Here we compare 12 crystals of space group Cm in terms of their shear modulus, bulk modulus and density. The values were computed with Stillinger-Weber, using LAMMPS 22 Jul 2025. It should be kept in mind that the mean atomic mass follows from the formula alone and is not a computed result.

```
crystal        shear modulus (GPa)  mean atomic mass (u)  bulk modulus (GPa)  density (g/cm³)
Zn4CdSe2S3                      35                    63                77.2            4.731
Zn6Se5S                         30                    68                70.2            5.083
ZnCdHg4S6                       26                    98                67.3            6.720
CdHg2S3                         29                   102                66.0            6.742
Zn3Cd3Te2Se3S                   30                    88                61.9            5.519
Hg2SeS                          21                   128                59.4            8.001
Zn2Cd3TeSe4                     29                    91                57.9            5.656
ZnCdHg4Se6                      22                   121                54.6            7.422
ZnCd4Te2Se2S                    26                    96                53.2            5.639
Zn3Cd3Te5S                      22                   100                52.3            5.667
Hg10TeSe8S                      19                   140                51.8            8.199
ZnCdHg4Te6                      16                   145                44.1            7.364
```

Of the crystals in the table, Zn4CdSe2S3 has the highest shear modulus, at 35 GPa, and ZnCdHg4Te6 the lowest, at 16 GPa. As a rule, crystals with a higher mean atomic mass tend to have a lower shear modulus, though the tendency is not strict.

The tendency breaks down for CdHg2S3 and ZnCdHg4S6: CdHg2S3 has the higher mean atomic mass of the two (102 u against 98 u), yet its shear modulus (29 GPa) is higher than that of ZnCdHg4S6 (26 GPa). A useful split is between the 6 crystals that contain mercury and the others. The mean shear modulus is 22 GPa for the former and 29 GPa for the latter.